I've put the defect formation energy and outward shift of the neighbours of 20 point defects in crystals that contain phosphorus into the table below. The figures come from PBEsol calculations run in VASP.

| crystal | crystal structure | defect | defect formation energy (eV) | mean outward shift of neighbours (Å) |
|---|---|---|---|---|
| GaAlP2 | R3m | Al-on-P antisite (next to 1 Al and 3 Ga), cell of 28 atoms | 3.54 | 0.123 |
| Al4As3P | P-43m | Al-on-P antisite, cell of 64 atoms | 4.10 | 0.164 |
| AlGa2In3P6 | Pm | In vacancy (site 3 of 3), cell of 23 atoms | 4.07 | -0.293 |
| TiOsP | P-62m | Ti vacancy, cell of 26 atoms | 2.20 | 0.008 |
| Al2Ga2Sb3P | Amm2 | Ga-on-Al antisite (next to 2 P and 2 Sb), cell of 32 atoms | 0.20 | -0.002 |
| AlGa3AsP3 | R3m | Ga-on-P antisite, cell of 32 atoms | 2.69 | 0.067 |
| In6AsP5 | C222 | P vacancy (site 1 of 3), cell of 23 atoms | 2.37 | -0.172 |
| Ga3PN2 | P3m1 | Ga-on-N antisite (site 3 of 4), cell of 36 atoms | 3.79 | 0.282 |
| AlGaPN | P3m1 | P-on-N antisite, cell of 36 atoms | 0.11 | 0.288 |
| Al2Ga4SbP5 | Cm | P vacancy (site 4 of 5), cell of 23 atoms | 2.84 | -0.103 |
| Ga4As3P | Amm2 | Ga vacancy (next to 4 As), cell of 31 atoms | 3.02 | -0.308 |
| AlBP2 | R3m | B vacancy, cell of 27 atoms | 0.80 | -0.301 |
| In3SbP2 | I-4m2 | Sb-on-P antisite, cell of 30 atoms | 0.31 | 0.204 |
| Ba2TlPCl2 | P-6m2 | Cl-on-P antisite, cell of 24 atoms | -2.91 | 0.153 |
| Al3In3AsP5 | P3m1 | Al vacancy (site 2 of 3), cell of 35 atoms | 4.73 | -0.053 |
| Mg3AsP | Pmm2 | As-on-P antisite, cell of 30 atoms | 0.08 | 0.041 |
| AlIn6As6P | Cm | In vacancy (site 5 of 6), cell of 27 atoms | 3.32 | -0.407 |
| AlGa2P2N | Imm2 | N vacancy, cell of 29 atoms | 2.48 | 0.106 |
| BaZn2P2 | I4/mmm | P vacancy, cell of 24 atoms | 1.87 | -0.123 |
| Ga3InAsP3 | Cm | Ga vacancy (site 3 of 3), cell of 31 atoms | 4.04 | -0.221 |

Of all the crystals here, the Al vacancy in Al3In3AsP5 has the highest defect formation energy (4.73 eV) and the Cl-on-P antisite in Ba2TlPCl2 the lowest (-2.91 eV). As far as this table goes, knowing the outward shift of the neighbours of a crystal tells you little about its defect formation energy.

These are neutral defects, and the energies are for atoms swapped with the pure elements.